### Volume per atom and density in crystals of four elements, calculated values

Calculated data: volume per atom and density of 8 crystals of four elements. Method: PET-OMAD-S. Program: UPET. Mean atomic mass comes from the formula alone, not from the calculations.

\begin{tabular}{lrrr}
\hline
crystal & mean atomic mass (u) & volume per atom (Å³) & density (g/cm³) \\
\hline
YAl2InN4 (P-42m) & 39.21 & 13.3 & 4.891 \\
Ca2WMoO8 (I-4) & 40.66 & 12.8 & 5.282 \\
BiSbTe2S (Cm) & 123.60 & 29.9 & 6.871 \\
TaAlAgRu (F-43m) & 104.22 & 15.4 & 11.229 \\
La2GaBiBr3 (P4/mmm) & 113.75 & 32.4 & 5.825 \\
Ga2InBP4 (Pm) & 48.62 & 18.9 & 4.272 \\
Cd2Ge2N3Cl3 (R3) & 51.85 & 16.5 & 5.211 \\
GaAu2Si2B (P-6m2) & 88.44 & 16.1 & 9.125 \\
\hline
\end{tabular}

TaAlAgRu has the highest density in the table, 11.229 g/cm³. Ga2InBP4 has the lowest density, 4.272 g/cm³. The mean atomic mass follows the density in most cases. A higher density tends to mean a higher mean atomic mass. Compare TaAlAgRu with BiSbTe2S. TaAlAgRu has the higher density (11.229 g/cm³ against 6.871 g/cm³), but its mean atomic mass is lower (104.22 u against 123.60 u). BiSbTe2S: heavier atoms than TaAlAgRu, yet less dense. Cause: volume per atom 29.9 Å³ against 15.4 Å³.